Properties of crystals that contain scandium: volume per atom, band gap and density

Using the unnamed code, the volume per atom, band gap and density of 14 crystals that contain scandium were calculated with HSE06. The results are tabulated below.

```
crystal          structure  volume per atom (Å³)  band gap (eV)  density (g/cm³)
ScCuSe2              I-42d                24.675           2.16            4.483
ScCuS2               I-42d                21.286           2.25            3.367
Sc2Se3                Pnma                21.081           0.92            5.149
ScSi2                 Cmcm                16.622           0.00            3.367
ScInCu2            Heusler                16.440           0.00            7.244
ScInN2               P-4m2                14.899           2.33            5.232
BaScO3    cubic perovskite                14.541           0.00            5.260
ScN            zinc blende                14.383           3.63            3.404
Sc2Sn2O7              C2/m                14.357           4.71            4.619
ScInN2                P3m1                13.972           1.76            5.580
ScAlN2                Cmmm                12.796           3.73            3.243
ScZrTaO6            P4_2nm                12.118           4.96            6.290
ScGa3N4              P-43m                12.114           3.65            5.314
ScVO4               I4_1/a                10.379           4.11            4.264
```

Crystals with a larger band gap mostly have a smaller volume per atom. An exception is seen for ScCuS2 and BaScO3: ScCuS2 has the larger band gap of the two (2.25 eV against 0.00 eV), yet its volume per atom is larger (21.286 Å³ against 14.541 Å³). Another exception is found for ScCuSe2 and ScInCu2. Although ScCuSe2 has the larger band gap (2.16 eV against 0.00 eV), its volume per atom of 24.675 Å³ is larger than that of ScInCu2 (16.440 Å³).